# A comparison of band gaps in crystals of three elements

The table gives calculated values of the band gaps for 8 crystals of three elements. The calculations were done in GPAW with RPBE+D3. The crystal structures used here had been relaxed beforehand with a different method, PBE. Unlike the other columns, the mean atomic mass was not calculated in the runs but simply worked out from the formula.

```
crystal	band gap (eV)	mean atomic mass (u)
Li2AgF3 (P-3m1)	2.137	29.8
SrSb2O6 (P-31m)	2.938	47.5
Ga3In5N8 (P-4)	0.153	56.0
Ga2AsP (Cm)	0.905	61.3
Na2CdSn (P6_3/mmc)	0.000	69.3
AlGa3Se6 (Cm)	0.813	71.0
Ga3InSb4 (Pmm2)	0.000	101.4
AlGa2Bi3 (P6_3mc)	0.000	132.2
```

On the whole, the mean atomic mass tends to be lower where the band gap is larger. SrSb2O6 departs from this tendency: its band gap is larger than that of Li2AgF3 (2.938 eV against 2.137 eV), yet its mean atomic mass is higher (47.5 u against 29.8 u). For the crystals that contain gallium, 5 in total, the mean band gap is 0.374 eV. For the rest it is 1.692 eV.

It is common for RPBE+D3 to give band gaps that are smaller than those found in measurements.